Scope: 10 point defects in crystals that contain sulfur. Quantities: substitution energy and maximum gap near the Fermi level. Method: r2SCAN+D3(BJ), run in VASP.

```
crystal,crystal structure,defect,substitution energy (eV),max. gap near the Fermi level (eV)
ZrHf2Se4S2,Cm,"As-doped, cell of 27 atoms",2.4,0.714
Pt2Sn3S10,C2/m,"As-doped, cell of 45 atoms",2.2,0.875
In2SeS,R3m,"As-doped, cell of 32 atoms",1.9,0.608
Mo4TeSe4S3,Pm,"P-doped, cell of 24 atoms",1.3,0.340
Sb2S3,Pnma,"I-doped, cell of 40 atoms",1.1,1.139
W2SeS3,Pmm2,"Cr-doped, cell of 24 atoms",1.0,0.569
InSbTe2S,R3m,"P-doped, cell of 35 atoms",0.8,0.397
ZrHfS4,P-3m1,"Se-doped, cell of 24 atoms",0.5,1.150
WMoS4,P-6m2,"Nb-doped, cell of 24 atoms",-0.9,0.397
BiSI,Pnma,"Hf-doped, cell of 24 atoms",-1.5,2.029
```

For these crystals, the substitution energy is not a useful indicator of the maximum gap near the Fermi level. Averaged over the 4 crystals that contain selenium, the maximum gap near the Fermi level is 0.558 eV. Over the remaining crystals it is 0.998 eV. The maximum gap near the Fermi level is largest for Hf-doped BiSI, at 2.029 eV, and smallest for P-doped Mo4TeSe4S3, at 0.340 eV. All defects are neutral, and defect energies refer to atoms exchanged with the pure elements.